### Maximum atomic spin moment and gap between filled and empty levels across point defects in crystals that contain yttrium

For 9 point defects in crystals that contain yttrium I calculated the maximum atomic spin moment and gap between filled and empty levels with PBE, using Quantum ESPRESSO, and collected the results below. These runs start from structures that PBEsol had already relaxed.

| crystal | crystal structure | defect | max. spin moment of an atom (μB) | gap between filled and empty levels (eV) |
|---|---|---|---|---|
| Y2Mn2O7 | Fd-3m | Y vacancy, cell of 43 atoms | 2.374 | 0.000 |
| YAl2InN4 | P-42m | 25% C | 0.451 | 0.435 |
| LaYNb2O8 | C2 | La-on-Nb antisite (site 2 of 2), cell of 24 atoms | 0.446 | 0.442 |
| YAlN2 | P3m1 | 5.56% C | 0.420 | 0.202 |
| Y2Si2O7 | P2_1/c | 25% Zr | 0.381 | 0.234 |
| YTaO4 | P2/c | 25% Hf | 0.127 | 0.107 |
| LuYO3 | P3m1 | Ba-doped, +1% biaxial strain in the (0001) plane, cell of 30 atoms | 0.118 | 0.000 |
| LuYTa2O8 | P2 | Ti-doped, cell of 24 atoms | 0.117 | 0.000 |
| YAlO3 | R32 | H interstitial, cell of 41 atoms | 0.081 | 0.332 |

There is no clear trend linking maximum atomic spin moment to gap between filled and empty levels among these crystals. Averaged over the 3 crystals that contain aluminium, the gap between filled and empty levels is 0.323 eV. For the rest it is 0.131 eV.